The table below collects the ionisation energy, electron affinity, energy above the bulk and minimum direct gap of 13 sheets that contain sulfur, all of which were calculated with PBE+D3(BJ) in VASP 6.6.1.

```
crystal,form,ionisation energy (eV),electron affinity (eV),energy above the bulk (J/m²),minimum direct gap (eV)
Zr2Se3S,2 layers,5.63,5.3,0.448,0.39
ZrTi2SnS8,single layer,6.17,5.8,0.408,0.53
ZrHf2SeS5,single layer,6.06,5.2,0.398,1.00
HfPtS4,single layer,5.98,5.1,0.446,1.11
WS3,single layer,5.81,4.7,0.406,1.15
GeSnS4,single layer,6.48,5.5,0.329,1.16
In8Te2Se5S,single layer,5.81,4.3,0.300,1.51
ZrS2,5 layers,6.25,5.4,0.434,1.52
GeS2,single layer,5.60,4.1,0.311,1.68
PtSn2Se2S4,single layer,6.20,4.8,0.369,1.71
MgAu2SiS4,2 layers,5.31,3.5,0.472,1.83
W4MoS10,single layer,5.70,3.8,0.548,1.85
SiS2,4 layers,5.53,4.0,0.326,1.97
```

Within this set, SiS2 has the largest minimum direct gap, at 1.97 eV, whereas Zr2Se3S has the smallest minimum direct gap, at 0.39 eV. As a rough tendency, rather than a strict rule, the minimum direct gap is smaller for those crystals whose electron affinity is larger. An exception can be seen in GeSnS4 compared with ZrHf2SeS5, since GeSnS4 has a larger electron affinity (5.5 eV as opposed to 5.2 eV) but a larger minimum direct gap (1.16 eV as opposed to 1.00 eV). Likewise, ZrS2 has a larger electron affinity than HfPtS4, with 5.4 eV as opposed to 5.1 eV, but its minimum direct gap is larger: 1.52 eV for ZrS2 and 1.11 eV for HfPtS4. The mean minimum direct gap is 0.86 eV among the 4 crystals that contain zirconium and 1.55 eV among those that do not.